## Films that contain copper: work function and surface energy

For 15 films that contain copper, the work function and surface energy were calculated with PBE using GPAW, and the results are given below.

| crystal | crystal structure | film | work function (eV) | surface energy (J/m²) |
|---|---|---|---|---|
| K2CuAs(010) | Cmcm | 19.1 Å | 2.707 | 0.57 |
| ZrTiCu2(110) | P4/mmm | 4.4 Å | 3.780 | 1.67 |
| Hf4CuAu(100) | C2/m | 22.9 Å | 3.929 | 2.64 |
| Zr2CuOs(110) | P4/mmm | 9.2 Å | 3.956 | 1.61 |
| In8CuAu(010) | C222 | 12.2 Å | 3.964 | 0.39 |
| In2Cu(010) | C2/m | 5.3 Å | 4.031 | 0.47 |
| AlCu(100) | C2/m | 11.0 Å | 4.088 | 1.48 |
| TiCu(001) | P4/nmm | 11.9 Å | 4.141 | 2.52 |
| Al3Cu2(10-10) | P-3m1 | 14.4 Å | 4.587 | 1.35 |
| AlCu3(111) | Cu3Au type | 8.5 Å | 4.651 | 1.24 |
| NiCu4Ag(010) | Cm | 3.7 Å | 4.673 | 1.37 |
| CoCuGe2(100) | Pmn2_1 | 3.5 Å | 4.678 | 1.12 |
| NiCu2(010) | Immm | 3.6 Å | 4.803 | 1.71 |
| NiCu(110) | P4/mmm | 14.2 Å | 4.832 | 1.87 |
| CuPt(10-10) | R-3m | 4.7 Å | 5.228 | 1.74 |

- Of all entries, CuPt(10-10) has the largest work function (5.228 eV) and K2CuAs(010) the smallest (2.707 eV).
- Here the surface energy shows no consistent relation to the work function.
- The 3 crystals that contain nickel have a mean work function of 4.769 eV, the others one of 4.145 eV.
- At nearly equal work function, 3.956 eV for Zr2CuOs(110) and 4.031 eV for In2Cu(010), the two crystals differ clearly in surface energy, with 1.61 J/m² and 0.47 J/m².